# Mean nearest-neighbour distance and band gap across crystals of space group Amm2

We calculate the mean nearest-neighbour distance and band gap of 8 crystals of space group Amm2 with rev-vdW-DF2 in VASP and collect the values in the table below.

| crystal | mean nearest-neighbour distance (Å) | band gap (eV) |
|---|---|---|
| NbSn2SbO6 | 2.04 | 1.223 |
| ZnGeSeS | 2.57 | 0.000 |
| Cr3AlCl4O4 | 2.07 | 0.837 |
| TaSn2SbO6 | 2.05 | 1.236 |
| VSn2SbO6 | 1.97 | 1.135 |
| InB5P2N4 | 1.59 | 0.000 |
| CoNiN2Cl2 | 1.94 | 0.000 |
| Al2BN3 | 1.58 | 2.609 |

The series VSn2SbO6 1.135 eV, NbSn2SbO6 1.223 eV, TaSn2SbO6 1.236 eV replaces one element by the next heavier member of its group, and the band gap increases each time. Knowing the band gap tells us little about the mean nearest-neighbour distance here.